The values in the following table are the mean nearest-neighbour distance and net spin moment per atom of 9 crystals that contain iodine. I obtained them from PBE+D3(BJ) calculations carried out in GPAW.

| crystal | structure | mean nearest-neighbour distance (Å) | net moment per atom (μB) |
|---|---|---|---|
| Ti2IBr2Cl3 | Pm | 2.4865 | 0.03 |
| NiICl | R3m | 2.5377 | 0.67 |
| Ti2I3Cl3 | Pm | 2.5409 | 0.03 |
| MgCuPI | R3m | 2.5454 | 0.07 |
| OsI2Br2 | Cmmm | 2.5503 | 0.16 |
| CoI2 | P4/mmm | 2.5922 | 0.74 |
| TiNbI8 | C2 | 2.6913 | 0.10 |
| CrI2 | Cmc2_1 | 2.7455 | 1.33 |
| VI2 | CdI2 type | 2.8180 | 1.00 |

A larger net spin moment per atom mostly goes with a larger mean nearest-neighbour distance in this table. Compare NiICl and MgCuPI. Although the net spin moment per atom of NiICl (0.67 μB) is larger than that of MgCuPI (0.07 μB), the mean nearest-neighbour distance of NiICl (2.5377 Å) is smaller than that of MgCuPI (2.5454 Å). A mean net spin moment per atom of 0.05 μB for the 3 crystals that contain titanium stands against a mean of 0.66 μB for all others.